Calculated volume per atom and Fermi velocity across crystals that contain ruthenium

The table below lists volume per atom and Fermi velocity for 6 crystals that contain ruthenium, all calculated with TM in VASP 6.6.1.

```
crystal,structure,volume per atom (Å³),mean Fermi velocity (×10⁵ m/s)
AlRu,CsCl type,13.214,5.6
GaRu,CsCl type,13.455,4.9
Fe2RuSn,F-43m,13.981,3.2
TaRu3,Cu3Au type,14.511,4.8
NbPtRu2,P4/mmm,14.679,4.6
IrRuWMo,Pmmm,14.697,6.0
```

The largest volume per atom in the table belongs to IrRuWMo (14.697 Å³), the smallest to AlRu (13.214 Å³). The Fermi velocity and the volume per atom appear to vary independently across this table.